## Tantalum-doped crystals: distance to the site's neighbours, density of states near the Fermi level and substitution energy

For each of 11 tantalum-doped crystals, the table shows the distance to the site's neighbours, density of states near the Fermi level and substitution energy. These are calculated values (PBEsol, the unnamed code).

<table>
<tr><th>crystal</th><th>crystal structure</th><th>defect</th><th>mean distance to neighbours (Å)</th><th>DOS within 0.4 eV of the Fermi level (states/eV per atom)</th><th>substitution energy (eV)</th></tr>
<tr><td>WN</td><td>wurtzite</td><td>Ta-doped, cell of 36 atoms</td><td>2.074</td><td>0.651</td><td>-1.1</td></tr>
<tr><td>HfTi2WO8</td><td>Pm</td><td>Ta-doped, cell of 48 atoms</td><td>1.939</td><td>0.145</td><td>1.0</td></tr>
<tr><td>Ir</td><td>fcc</td><td>Ta-doped, cell of 27 atoms</td><td>2.697</td><td>0.858</td><td>-2.4</td></tr>
<tr><td>BaNb3O6</td><td>R3m</td><td>Ta-doped, cell of 30 atoms</td><td>2.080</td><td>0.399</td><td>0.0</td></tr>
<tr><td>TiCrN2</td><td>R-3m</td><td>Ta-doped, cell of 28 atoms</td><td>2.109</td><td>0.392</td><td>1.5</td></tr>
<tr><td>Nb3ReSe8</td><td>–</td><td>Ta-doped, sheet, cell of 36 atoms</td><td>2.572</td><td>0.429</td><td>0.1</td></tr>
<tr><td>WMo</td><td>C2/m</td><td>Ta-doped, cell of 24 atoms</td><td>2.743</td><td>0.542</td><td>-0.5</td></tr>
<tr><td>Sc</td><td>fcc</td><td>Ta-doped, cell of 27 atoms</td><td>3.104</td><td>1.672</td><td>0.5</td></tr>
<tr><td>Nb3Si</td><td>Pm-3n</td><td>Ta-doped, cell of 32 atoms</td><td>2.937</td><td>1.062</td><td>0.1</td></tr>
<tr><td>Hf4BiAsP2</td><td>P-6m2</td><td>Ta-doped, cell of 32 atoms</td><td>2.463</td><td>0.255</td><td>1.2</td></tr>
<tr><td>Ti4Si3Ge</td><td>Fmmm</td><td>Ta-doped, cell of 32 atoms</td><td>2.770</td><td>0.611</td><td>0.7</td></tr>
</table>

- On the whole, the density of states near the Fermi level and the distance to the site's neighbours rise together, though not in every case.
- Ta-doped WN and Ta-doped Nb3ReSe8 run the other way. The density of states near the Fermi level of Ta-doped WN, at 0.651 states/eV per atom, is higher than the 0.429 states/eV per atom of Ta-doped Nb3ReSe8, yet the distance to the site's neighbours of Ta-doped WN is smaller, at 2.074 Å against 2.572 Å.
- The range of density of states near the Fermi level runs from 0.145 states/eV per atom for Ta-doped HfTi2WO8 up to 1.672 states/eV per atom for Ta-doped Sc.

We consider neutral defects only. Atoms removed or added are exchanged with the pure elements.